### Minimum direct gaps of crystals that contain oxygen, computed values

The minimum direct gaps of the 17 crystals that contain oxygen in the following table are calculated values, obtained with AM05 as implemented in VASP 6.6.1. The crystal structures used here had been relaxed beforehand with PBEsol. Unlike the other columns, the mean atomic mass is derived from the formula rather than calculated.

| crystal | structure | mean atomic mass (u) | minimum direct gap (eV) |
|---|---|---|---|
| SrSc2SnO6 | R32 | 39.22 | 1.45 |
| ZrO2 | Pnma | 41.07 | 4.27 |
| BaSrZr2O6 | P4/mmm | 50.34 | 3.47 |
| HfTiO4 | I4_1/a | 48.39 | 3.35 |
| La2O3 | P-3m1 | 65.16 | 3.96 |
| SrSc2ZrO6 | R32 | 36.48 | 3.15 |
| KLaZr2O6 | P4/mmm | 45.64 | 3.19 |
| BaSrZr2O6 | Amm2 | 50.34 | 3.50 |
| Ba3SrTa2O9 | P-3m1 | 67.03 | 3.53 |
| KZr2BiO6 | P4/mmm | 52.65 | 2.61 |
| NaLiV2O6 | C2/c | 22.78 | 3.18 |
| ZrTiO4 | P2_1/m | 33.85 | 3.28 |
| GeSnO4 | P2_1/c | 42.56 | 1.06 |
| Ba2SrTi3O9 | Cmm2 | 43.32 | 2.07 |
| MgSnO3 | I4/mcm | 38.20 | 1.95 |
| YAlO3 | P6_3/mmc | 32.78 | 4.06 |
| TlSn2SbO6 | Amm2 | 65.96 | 1.30 |

The values give no clear sign that the minimum direct gap depends on the mean atomic mass here. Taken separately, the 4 crystals that contain tin average 1.44 eV in minimum direct gap, and the rest average 3.36 eV. The minimum direct gap ranges from 1.06 eV for GeSnO4 up to 4.27 eV for ZrO2.